### Band gaps across crystals with the zinc-blende structure

For 8 crystals with the zinc-blende structure, the band gaps below were calculated with TPSS in Quantum ESPRESSO 7.5. Geometries were relaxed with PBEsol in a preceding step. Mean atomic mass comes from the formula, not from the calculations.

| crystal | band gap (eV) | mean atomic mass (u) |
|---|---|---|
| HfN | 0.000 | 96.2 |
| CdS | 1.328 | 72.2 |
| CdO | 0.000 | 64.2 |
| MoP | 0.000 | 63.5 |
| NiO | 0.000 | 37.3 |
| SiC | 1.481 | 20.0 |
| BeO | 7.001 | 12.5 |
| BN | 4.602 | 12.4 |

As a rule, a larger band gap goes with a lower mean atomic mass in this table. Compare CdS and NiO: the band gap is 1.328 eV against 0.000 eV, the mean atomic mass 72.2 u against 37.3 u, so CdS combines a larger band gap with a mean atomic mass that is higher.